# Computed band gap, density and mean nearest-neighbour distance for crystals that contain potassium

The following table gives the band gap, density and mean nearest-neighbour distance of 17 crystals that contain potassium, as calculated with PBE in Quantum ESPRESSO. These results did not settle which of the crystals could actually be made. Some of them were purely hypothetical.

```
crystal	band gap (eV)	density (g/cm³)	mean nearest-neighbour distance (Å)
KC8 (Fddd)	0.0	1.961	1.612
K2PH4N (Pm)	2.1	1.409	1.633
KCu7O4 (C2/m)	0.8	5.084	1.913
KRu4O8 (I4/m)	0.0	6.069	2.042
KAg2AsO4 (I-42m)	0.2	5.043	2.055
KTaO3 (R-3)	4.5	5.670	2.093
KLaHf2O6 (Amm2)	3.6	7.361	2.197
Rb2KGaF6 (Fm-3m)	5.9	3.630	2.243
KCuF2 (P4/mmm)	0.0	3.707	2.477
K2NaNb3S9 (P3m1)	0.5	3.086	2.490
K5AuCO (R3m)	0.0	2.567	2.669
KF (rock salt)	6.0	2.445	2.702
KSrAl7Ge (P4mm)	0.0	2.866	2.805
K2ReI6 (Fm-3m)	0.8	4.466	3.040
K2AuBi (Cmcm)	0.9	5.446	3.173
KNa3Te2 (P-4m2)	2.0	2.772	3.257
K4Sb3 (Cmcm)	0.0	2.990	3.300
```

The mean nearest-neighbour distance ranged from 1.612 Å for KC8 to 3.300 Å for K4Sb3. Ordering the crystals by mean nearest-neighbour distance did not bring their density into any evident pattern.